### Computed mean nearest-neighbour distance and surface energy for films with (110) faces that contain palladium

This table gives calculated mean nearest-neighbour distance and surface energy for 14 films with (110) faces that contain palladium. The calculations used PET-OMAD-S and were run in UPET.

```
crystal	crystal structure	film	mean nearest-neighbour distance (Å)	surface energy (J/m²)
PdSn4(110)	Ccce	11.2 Å	2.70	0.7
PdPt(110)	I4_1/amd	8.4 Å	2.66	2.1
ScPdSb(110)	half-Heusler	4.4 Å	2.58	1.3
Mg2ZnPd(110)	P4/mmm	6.8 Å	2.71	1.0
Pd8Mo(110)	I4/mmm	17.4 Å	2.67	1.6
Ti2ZnPd(110)	P4/mmm	6.8 Å	2.66	1.7
NaScPd2(110)	P4/mmm	9.1 Å	2.74	0.9
Ti2Pd(110)	I4/mmm	11.0 Å	2.66	1.9
ScZnAlPd(110)	F-43m	11.3 Å	2.65	1.3
HgPd(110)	P4/mmm	12.7 Å	2.79	1.0
LiPd2Sn(110)	Heusler	6.7 Å	2.62	0.9
Ti3Pd5(110)	P4/mmm	11.7 Å	2.60	1.6
Zn2PdPt(110)	Cmcm	10.4 Å	2.56	1.7
PdPtS2(110)	Pmm2	15.1 Å	2.28	0.9
```

No clear relation between the mean nearest-neighbour distance and the surface energy is apparent in this table. With almost equal mean nearest-neighbour distance values of 2.62 Å and 2.60 Å, LiPd2Sn(110) and Ti3Pd5(110) nevertheless show distinctly different surface energy values, 0.9 J/m² and 1.6 J/m². Of the crystals listed, HgPd(110) has the largest mean nearest-neighbour distance, at 2.79 Å, and PdPtS2(110) has the smallest, at 2.28 Å.